**Minimum optical phonon frequency, maximum zone-centre phonon frequency without LO shift and shear modulus of crystals of space group Amm2**

This table covers 19 crystals of space group Amm2 and gives minimum optical phonon frequency, maximum zone-centre phonon frequency without LO shift and shear modulus for each. The values come from PET-OMAD-S calculations run in UPET.

| crystal | min. optical phonon at Γ (cm⁻¹) | max. phonon at Γ, no LO shift (cm⁻¹) | shear modulus (GPa) |
|---|---|---|---|
| WGeO5 | 70.08 | 875.29 | 83.73 |
| ZrSi3C4 | 136.75 | 820.66 | 83.17 |
| ZrNb3CN3 | 71.92 | 706.17 | 143.45 |
| TiW2CN2 | 127.55 | 666.41 | 183.24 |
| Ta3Nb2N5 | 87.12 | 562.41 | 197.07 |
| GeSn4C3 | 63.86 | 553.96 | 51.57 |
| Ti3W3Si4 | 97.83 | 486.80 | 114.29 |
| Ti2Ru3MoSi3 | 97.71 | 460.90 | 91.07 |
| Ta2Ru3MoSi3 | 92.73 | 443.41 | 111.90 |
| RbNbS3 | 83.07 | 405.67 | 19.33 |
| TiAl4Mo | 160.12 | 367.36 | 74.53 |
| Zn3AlPt3Sn | 48.41 | 342.99 | 24.16 |
| Zn4TeSe2S | 42.71 | 280.46 | 26.59 |
| Y3Mg3Ag2Hg | 48.88 | 268.20 | 19.66 |
| Cu3Au3Bi2 | 27.74 | 196.14 | 14.57 |
| Ca2GaIn | 84.42 | 194.88 | 22.64 |
| Cd7HgTe2Se6 | 23.07 | 187.34 | 14.17 |
| In2Cu3Au3 | 43.71 | 180.69 | 23.49 |
| SrHfPt2 | 62.80 | 177.37 | 29.62 |

Where the shear modulus is higher, the maximum zone-centre phonon frequency without LO shift is mostly higher too. Exceptions exist. Take SrHfPt2: its shear modulus, 29.62 GPa, is higher than that of RbNbS3, 19.33 GPa. Yet its maximum zone-centre phonon frequency without LO shift, 177.37 cm⁻¹, is lower than that of RbNbS3, 405.67 cm⁻¹.